Ionisation energy and mean nearest-neighbour distance of films with (11-20) faces

VASP calculations at the r2SCAN level gave the ionisation energy and mean nearest-neighbour distance of the 12 films with (11-20) faces listed here.

```
crystal,crystal structure,film,ionisation energy (eV),mean nearest-neighbour distance (Å)
ZnCdSe2(11-20),P3m1,8.3 Å,6.11,2.46
KInS2(11-20),R-3m,5.8 Å,4.76,2.66
Ca2PI(11-20),R-3m,8.6 Å,3.94,2.88
Zn3Te2Se(11-20),P3m1,8.5 Å,5.60,2.50
Sc2SeC(11-20),R3m,5.6 Å,3.67,2.22
GaP(11-20),wurtzite,3.8 Å,6.00,2.28
AlGa4As5(11-20),R3m,8.1 Å,5.30,2.43
MgSe(11-20),wurtzite,6.3 Å,6.29,2.51
Al3Ga2Sb5(11-20),R3m,6.5 Å,5.01,2.66
ScInO3(11-20),P3m1,6.7 Å,5.42,2.05
In2SbAs(11-20),P3m1,6.7 Å,5.21,2.68
Ca3SeS2(11-20),P-6m2,4.0 Å,5.48,2.68
```

- The largest mean nearest-neighbour distance belongs to Ca2PI(11-20), the smallest to ScInO3(11-20).
- There is no evident relation between ionisation energy and mean nearest-neighbour distance in these data.
- For ScInO3(11-20) and Ca3SeS2(11-20), the ionisation energy is close (5.42 eV, 5.48 eV), while the mean nearest-neighbour distance is not (2.05 Å, 2.68 Å).